## Calculated density and lattice parameter a of crystals of space group Pa-3 that contain antimony

Values: density and lattice parameter a of 7 crystals of space group Pa-3 that contain antimony, obtained from PBE calculations run in GPAW 26.7.0. The mean atomic mass follows directly from the formula. Measured volumes are usually slightly smaller than those from PBE, so its densities are slightly too low.

```
crystal  density (g/cm³)  a (Å)  mean atomic mass (u)
AuSb2                9.4   6.78                 146.8
PtSb2               10.4   6.54                 146.2
BaSb2                4.5   8.25                 127.0
PdSb2                8.2   6.56                 116.6
GaSb                 5.8   7.60                  95.7
LiSb2                5.7   6.63                  83.5
AlSb                 4.5   7.59                  74.4
```

The lattice parameter a mostly falls as the density rises: a higher density tends to come with a smaller lattice parameter a. AuSb2 goes against this: its density is higher than that of PdSb2 (9.4 g/cm³ against 8.2 g/cm³), yet its lattice parameter a is larger (6.78 Å against 6.56 Å).